## Calculated formation energy, density and mean nearest-neighbour distance for crystals that contain selenium

This table holds calculated formation energy, density and mean nearest-neighbour distance for 10 crystals that contain selenium. The method is PET-OMat-S, and the program is UPET 0.3.1. The column with the mean atomic mass needs no calculation. The formula fixes it.

| crystal | structure | mean atomic mass (u) | formation energy (eV/atom) | density (g/cm³) | mean nearest-neighbour distance (Å) |
|---|---|---|---|---|---|
| Cd2Pb2Te3Se | Pmmm | 137.6 | −0.36 | 7.375 | 3.084 |
| Hg6TeSe3S2 | P2 | 136.0 | −0.11 | 7.897 | 2.519 |
| Pb2SeS | Pmn2_1 | 131.4 | −0.55 | 7.606 | 2.988 |
| In2CuAgSe4 | Ama2 | 89.6 | −0.39 | 5.461 | 2.504 |
| Zn4Hg4SeS7 | P3m1 | 85.5 | −0.43 | 5.935 | 2.451 |
| NaInSe2 | R-3m | 73.9 | −0.80 | 4.917 | 2.868 |
| ZnIn2Se2S2 | Cmm2 | 73.9 | −0.62 | 4.622 | 2.453 |
| ZnCd2SeS2 | Imm2 | 72.2 | −0.68 | 4.758 | 2.454 |
| Zn2CdSe2S | P3m1 | 72.2 | −0.69 | 4.904 | 2.453 |
| Zn2SeS | P-4m2 | 60.4 | −0.76 | 4.589 | 2.402 |

Crystals with a higher formation energy mostly have a higher mean atomic mass too. NaInSe2 and ZnCd2SeS2 are one counterexample. The formation energy of ZnCd2SeS2 (−0.68 eV/atom) is higher than that of NaInSe2 (−0.80 eV/atom), but the mean atomic mass of ZnCd2SeS2 (72.2 u) is lower than that of NaInSe2 (73.9 u). The formation energy ranges from −0.80 eV/atom for NaInSe2 up to −0.11 eV/atom for Hg6TeSe3S2.